Computed density, volume per atom and formation energy for crystals of three elements

Using rev-vdW-DF2 as implemented in Quantum ESPRESSO 7.5, we obtain the density, volume per atom and formation energy of 11 crystals of three elements, shown in the table.

| crystal | structure | density (g/cm³) | volume per atom (Å³) | formation energy (eV/atom) |
|---|---|---|---|---|
| Pb2TeSe | Pmn2_1 | 8.005 | 32.2 | -0.466 |
| Sn2SeS | Pmc2_1 | 5.521 | 26.2 | -0.531 |
| PtBrCl | Cc | 6.764 | 25.4 | -0.391 |
| Ga2Ge3Se6 | R3m | 5.536 | 22.7 | -0.341 |
| W4Te3Se5 | P3m1 | 9.339 | 22.4 | -0.107 |
| WSbBr | P-6m2 | 9.592 | 22.2 | 0.296 |
| NbSeS | P-3m1 | 5.518 | 20.5 | -1.058 |
| Al4SnC2 | R3m | 3.783 | 15.7 | 0.044 |
| Al2PN | P-3m1 | 3.452 | 11.9 | -0.367 |
| InB2N3 | R-3c | 4.448 | 11.1 | -0.607 |
| B6SbN5 | P-62m | 3.249 | 10.9 | -0.392 |

Crystals with a larger volume per atom tend to have a higher density as well, although the trend is not strict. The tendency does not hold for Sn2SeS and WSbBr. With a volume per atom of 26.2 Å³, Sn2SeS exceeds WSbBr (22.2 Å³) in this respect, but its density of 5.521 g/cm³ is lower than that of WSbBr, which is 9.592 g/cm³. Density follows directly from two quantities: the mean atomic mass and the volume per atom. Expressing these in u and Å³ and multiplying their ratio by 1.6605 yields g/cm³.